# Calculated ionisation energy, minimum direct gap and mean nearest-neighbour distance of films with (10-10) faces that contain nitrogen

Using PBE as implemented in VASP, we obtain the ionisation energy, minimum direct gap and mean nearest-neighbour distance of 18 films with (10-10) faces that contain nitrogen, shown in the table.

| crystal | crystal structure | film | ionisation energy (eV) | minimum direct gap (eV) | mean nearest-neighbour distance (Å) |
|---|---|---|---|---|---|
| In2AsN(10-10) | – | 8 Å, N at the surface | 4.765 | 0.48 | 2.367 |
| Sc2InN3(10-10) | P-3m1 | 11.2 Å | 3.738 | 0.38 | 2.140 |
| Sc2GaN3(10-10) | P-3m1 | 10.9 Å | 4.325 | 1.30 | 2.066 |
| Y2Sc4Al3N9(10-10) | – | 8 Å, Y at the surface | 3.076 | 0.50 | 2.045 |
| Lu2Sc4Al3N9(10-10) | – | 8 Å, Lu at the surface | 3.421 | 0.53 | 2.034 |
| AlIn5N6(10-10) | P31m | 5.3 Å | 4.966 | 0.26 | 2.031 |
| ScGa3N4(10-10) | – | 11 Å, Sc at the surface | 3.505 | 1.28 | 1.965 |
| ScAlN2(10-10) | R-3m | 4.4 Å | 3.447 | 0.15 | 1.942 |
| Al3GaIn2N6(10-10) | P31m | 14.8 Å | 5.192 | 1.27 | 1.929 |
| GaAlN2(10-10) | R-3m | 3.4 Å | 5.143 | 0.30 | 1.917 |
| Al4InN5(10-10) | – | 14 Å, In at the surface | 4.657 | 0.71 | 1.906 |
| AlGa5N6(10-10) | P31m | 9.6 Å | 5.893 | 1.90 | 1.901 |
| ScAl2Ga3N6(10-10) | P31m | 9.8 Å | 5.926 | 2.18 | 1.891 |
| Ga3AlN4(10-10) | – | 11 Å, Al at the surface | 5.421 | 1.71 | 1.891 |
| Al4GaN5(10-10) | – | 14 Å, Ga at the surface | 5.867 | 2.56 | 1.873 |
| AlN(10-10) | – | 14 Å, Al at the surface | 5.624 | 2.78 | 1.860 |
| Al5GaN6(10-10) | P31m | 9.4 Å | 5.831 | 2.75 | 1.857 |
| Zn3Si2GeN6(10-10) | P31m | 9.4 Å | 5.130 | 0.70 | 1.792 |

The minimum direct gap mostly increases along with the ionisation energy: a higher ionisation energy usually comes with a larger minimum direct gap. Compared with ScGa3N4(10-10), GaAlN2(10-10) has a higher ionisation energy (5.143 eV against 3.505 eV) but a smaller minimum direct gap (0.30 eV against 1.28 eV), contrary to the trend.